For 9 crystals of space group Pm, the volume per atom and density were calculated with r2SCAN. The calculations were run in VASP, and the results are collected in the table below. The mean atomic mass is not a calculated result. It follows directly from the chemical formula.

```
crystal       mean atomic mass (u)  volume per atom (Å³)  density (g/cm³)
TiTaWN3                      75.78                10.217            12.32
Ni3PdRu4Si4                  66.59                12.386             8.93
Nb2CN                        52.96                11.054             7.96
Pb8TeSe3S4                  134.40                28.677             7.78
Nb2SnPb3O9                   71.34                15.623             7.58
Ni3PdSi3Ge                   54.92                13.003             7.01
Al2GaInSb3As                 84.84                28.895             4.88
Al4In6As2P7N                 58.88                22.853             4.28
Zr2SbAs3S12                  50.76                29.105             2.90
```

The volume per atom ranges from 10.217 Å³ for TiTaWN3 to 29.105 Å³ for Zr2SbAs3S12. Where the density is higher, the volume per atom is mostly smaller. The tendency does not hold for Pb8TeSe3S4 and Ni3PdSi3Ge: Pb8TeSe3S4 has the higher density, 7.78 g/cm³ against 7.01 g/cm³, but a larger volume per atom, 28.677 Å³ against 13.003 Å³. Pb8TeSe3S4 has the larger volume per atom and yet the higher density. This follows from the mean atomic mass, which is 134.40 u for Pb8TeSe3S4 against 54.92 u for Ni3PdSi3Ge. Density equals mean atomic mass divided by volume per atom. The heavier atoms of Pb8TeSe3S4 more than make up for the extra volume. The 3 crystals that contain arsenic have a mean volume per atom of 26.951 Å³. For the others, the mean is 15.160 Å³.